Listed here are 7 crystals that contain oxygen with their mean nearest-neighbour distance, formation energy and minimum direct gap. I obtained every value from r2SCAN calculations run in the unnamed plane-wave code.

```
crystal             mean nearest-neighbour distance (Å)  formation energy (eV/atom)  minimum direct gap (eV)
LuYIn2O6 (Imm2)                                   2.127                      −2.721                    2.800
LaHfNO2 (Imma)                                    2.151                      −3.061                    2.660
NaLaHf2O6 (P4/mmm)                                2.200                      −3.489                    4.244
Th2CeO6 (Immm)                                    2.385                      −4.032                    2.168
LiCu7O4 (C2/m)                                    1.828                      −0.664                    1.129
W3SeO12 (Pmm2)                                    1.763                      −1.723                    1.468
Si3GeO8 (P4/mmm)                                  1.978                      −1.492                    1.905
```

- LiCu7O4 has the highest formation energy in the table, at −0.664 eV/atom, and Th2CeO6 the lowest, at −4.032 eV/atom.
- I see a general tendency for the mean nearest-neighbour distance to decrease as the formation energy increases.
- LiCu7O4 and W3SeO12 go against this: LiCu7O4 has the higher formation energy of the two (−0.664 eV/atom against −1.723 eV/atom), yet its mean nearest-neighbour distance is larger (1.828 Å against 1.763 Å).